### Computed density of states near the Fermi level, mean nearest-neighbour distance and work function of films that contain tungsten

The following table holds the density of states near the Fermi level, mean nearest-neighbour distance and work function of 10 films that contain tungsten. Each value was obtained from a PBEsol calculation in the unnamed plane-wave code.

```
crystal	crystal structure	film	DOS within 0.2 eV of the Fermi level (states/eV per atom)	mean nearest-neighbour distance (Å)	work function (eV)
NbWCN(11-20)	P3m1	5.8 Å	0.630	2.077	4.4
NbWSi2C4(11-20)	P3m1	7.8 Å	0.244	1.899	4.3
TiW7(010)	Cmmm	8.9 Å	0.821	2.677	4.9
W2MoSi4Ge2(100)	Fmm2	6.9 Å	0.662	2.548	4.4
WMoC(001)	P2_12_12	6.0 Å	0.679	2.065	4.5
VW2Si6(010)	C2/m	4.5 Å	0.671	2.504	4.6
WN(11-20)	WC type	8.5 Å	0.534	2.120	4.5
VWN2(100)	Imm2	9.8 Å	0.468	2.052	4.5
W3Mo2(010)	Fmmm	6.7 Å	0.873	2.664	4.9
VW3(010)	Cmmm	4.4 Å	1.326	2.564	4.7
```

On the whole, the crystals with the larger mean nearest-neighbour distance are also those with the higher density of states near the Fermi level. Compare TiW7(010) with VW3(010). The mean nearest-neighbour distance is 2.677 Å for TiW7(010) and 2.564 Å for VW3(010). The density of states near the Fermi level, however, is 0.821 states/eV per atom for TiW7(010) and 1.326 states/eV per atom for VW3(010), so it is lower for TiW7(010). The 3 crystals that contain carbon have a mean density of states near the Fermi level of 0.518 states/eV per atom. The others average 0.765 states/eV per atom.